# Computed mean nearest-neighbour distance and lattice parameter c of selected crystals of the WC type that contain nitrogen

Listed are 8 crystals of the WC type that contain nitrogen with their mean nearest-neighbour distance and lattice parameter c, as calculated by PET-OMat-S in UPET 0.3.1. The column of mean atomic mass is derived from the chemical formula alone.

```
crystal  mean nearest-neighbour distance (Å)  mean atomic mass (u)  c (Å)
CrN                                    2.019                  33.0   2.60
HfN                                    2.300                  96.2   2.91
TiN                                    2.152                  30.9   2.69
MoN                                    2.187                  55.0   2.86
ZrN                                    2.326                  52.6   2.92
InN                                    2.391                  64.4   2.96
AlN                                    2.080                  20.5   2.58
GdN                                    2.496                  85.6   3.09
```

At the ends of the range of the mean nearest-neighbour distance stand GdN (2.496 Å) and CrN (2.019 Å). On the whole, the lattice parameter c is larger where the mean nearest-neighbour distance is larger, although the tendency is not strict. The tendency does not hold for AlN compared with CrN. With mean nearest-neighbour distance values of 2.080 Å and 2.019 Å, their lattice parameters c are 2.58 Å and 2.60 Å, so the lattice parameter c of AlN is smaller.